The table lists the band gaps of 10 crystals that contain gallium, calculated with revPBE+D3(BJ) in GPAW 26.7.0. The geometries come from a prior relaxation with PBE. Unlike the other values, the mean atomic mass comes directly from the formula.

```
crystal     structure  band gap (eV)  mean atomic mass (u)
Ga2AsN            R3m           0.00                 57.09
Ga2In2Sb3P         C2           0.00                 95.67
GaIn3AsP3          Pm           0.19                 72.75
GaInN2           P3m1           0.26                 53.14
GaInAsP           R3m           0.26                 72.61
GaInN2             Cm           0.41                 53.14
AlGa4Sb2P3         Cm           0.59                 64.23
GaAlP2           P3m1           1.63                 39.66
GaAlN2             Cm           2.79                 31.18
LuAlGa2O6          R3           3.26                 43.74
```

In general, the mean atomic mass decreases as the band gap increases, though not in every case. AlGa4Sb2P3 and GaInN2 (P3m1) go against this. AlGa4Sb2P3 has the larger band gap (0.59 eV against 0.26 eV), yet its mean atomic mass, 64.23 u, is higher than that of GaInN2 (P3m1), 53.14 u. The 4 crystals that contain aluminium have a mean band gap of 2.07 eV, the others one of 0.19 eV.

revPBE+D3(BJ) tends to give band gaps below the measured values. Some of these crystals exist only on paper. Calculations like these cannot tell whether each of them can be made.